Listed below are the mean nearest-neighbour distance and minimum direct gap of 18 crystals of space group R3c, as calculated with PBEsol in VASP. The mean atomic mass is not a result of the calculations but follows directly from the chemical formula.

```
crystal   mean nearest-neighbour distance (Å)  mean atomic mass (u)  minimum direct gap (eV)
CsGeF3                                 2.1150                 52.51                      4.1
NaSbS3                                 2.5150                 48.19                      0.4
BiFeO3                                 2.0107                 62.56                      0.8
NbAgS3                                 2.3631                 59.39                      0.5
Cu3AsSe3                               2.4126                 71.78                      0.7
CsPbF3                                 2.4957                 79.42                      3.3
TiRuO3                                 1.9662                 39.39                      0.3
ZrNiO3                                 2.0302                 39.58                      1.2
Li3BiS3                                2.4139                 46.57                      2.7
ScBiO3                                 2.1060                 60.39                      3.1
LiMgH3                                 1.9102                  6.85                      4.2
MgSnO3                                 2.0398                 38.20                      2.5
YScO3                                  2.0924                 36.37                      4.5
Ag3AsS3                                2.3491                 70.67                      1.4
FeSbO3                                 1.9575                 45.12                      0.9
NaNbO3                                 1.9977                 32.78                      2.7
LaScO3                                 2.1256                 46.37                      4.2
LuYO3                                  2.1729                 62.37                      4.5
```

The minimum direct gap and the mean atomic mass do not appear to be related in any systematic way here. For the remaining crystals the mean minimum direct gap is 2.0 eV, whereas for the 3 crystals that contain scandium it is 3.9 eV.